### A table of density, band gap, mean nearest-neighbour distance and formation energy for crystals of space group Pmm2 that contain oxygen

What follows is a table of 8 crystals of space group Pmm2 that contain oxygen with their density, band gap, mean nearest-neighbour distance and formation energy, each value calculated with PBE in CP2K.

```
crystal    density (g/cm³)  band gap (eV)  mean nearest-neighbour distance (Å)  formation energy (eV/atom)
Hf3TiO8               8.98          2.618                                1.990                      -3.392
ZrNbPb2O6             7.95          0.000                                2.143                      -2.205
LaTaPb2O6             7.59          1.932                                2.095                      -2.226
TaVO5                 5.61          0.869                                1.793                      -2.557
Ba2ZnGeO5             5.53          0.000                                2.078                      -1.936
SiGe3O8               5.48          1.532                                1.853                      -1.731
Li2TaNbO6             5.02          1.951                                1.942                      -2.614
Ca2ScNbO6             3.81          2.421                                2.025                      -3.015
```

The band gap tends to move opposite to the formation energy, in the sense that crystals whose formation energy is higher mostly have a smaller band gap. Not every pair fits, though. SiGe3O8 has a formation energy of -1.731 eV/atom and ZrNbPb2O6 one of -2.205 eV/atom, so SiGe3O8 is the one with the higher formation energy, and still its band gap of 1.532 eV is larger than the 0.000 eV of ZrNbPb2O6. Although the formation energy of ZrNbPb2O6 (-2.205 eV/atom) is close to that of LaTaPb2O6 (-2.226 eV/atom), the two crystals are quite far apart in band gap, with 0.000 eV against 1.932 eV. With PBE, calculated band gaps usually come out smaller than measured values. As is usual for PBE, the volumes are likely slightly too large and the densities therefore slightly too low.